**Crystals of three elements: calculated Debye temperature, volume per atom and shear modulus**

We calculated the Debye temperature, volume per atom and shear modulus of 7 crystals of three elements with MACE-MPA-0 in MACE, and the table collects the results.

```
crystal          elastic Debye temperature (K)  volume per atom (Å³)  shear modulus (GPa)
ZrTaSi2 (R-3m)                             402                  17.9                 76.9
HfNbSi (Pnma)                              399                  17.6                 92.4
MnFe2Co (R-3m)                             356                  11.2                 47.5
TaSeO (Cmmm)                               343                  16.8                 63.3
GdLuO3 (P3m1)                              280                  13.5                 36.6
WSi3O8 (C2)                                266                  17.4                 14.0
Ni4PtGe (P-6m2)                            251                  12.4                 33.0
```

The Debye temperature and the shear modulus tend to rise together: a higher Debye temperature usually means a higher shear modulus. ZrTaSi2 and HfNbSi go against this tendency: ZrTaSi2 has the higher Debye temperature (402 K against 399 K), yet its shear modulus, 76.9 GPa, is lower than that of HfNbSi, 92.4 GPa. The shear modulus ranges from 14.0 GPa for WSi3O8 to 92.4 GPa for HfNbSi.